Here the calculated band gap, mean nearest-neighbour distance and Poisson's ratio are shown for 15 crystals of three elements. The values come from rev-vdW-DF2 calculations carried out in VASP 6.6.1.

```
crystal      structure  band gap (eV)  mean nearest-neighbour distance (Å)  Poisson's ratio
ScPdSb    half-Heusler            0.3                               2.7451            0.306
ReWTe4           P-6m2            0.0                               2.7208            0.260
Si3GeS8          I-42m            1.1                               2.1692            0.262
ZrMo2O8          P-3m1            3.1                               1.7935            0.376
Be2BrCl3            Cm            5.9                               2.0609            0.251
GaInSe2            R3m            0.2                               2.5824            0.251
ScPtSb    half-Heusler            0.6                               2.7530            0.301
HfSeS              R3m            0.2                               2.6054            0.282
TiSeS             P3m1            0.0                               2.4611            0.214
SiPbC2           P-6m2            0.0                               2.0064            0.338
ZrHfS4            P3m1            0.9                               2.5542            0.249
Ga5BN6           P-62m            1.7                               1.7217            0.285
Pb3Te2Se         P-3m1            0.6                               3.1760            0.252
ScHfN2          P4/mmm            0.0                               2.2462            0.202
Mg3ICl5           P31m            4.5                               2.5408            0.267
```

The values in the table do not show any clear tendency linking the Poisson's ratio with the band gap. Looking at the Poisson's ratio column, ZrMo2O8 comes out on top with 0.376 and ScHfN2 at the bottom with 0.202.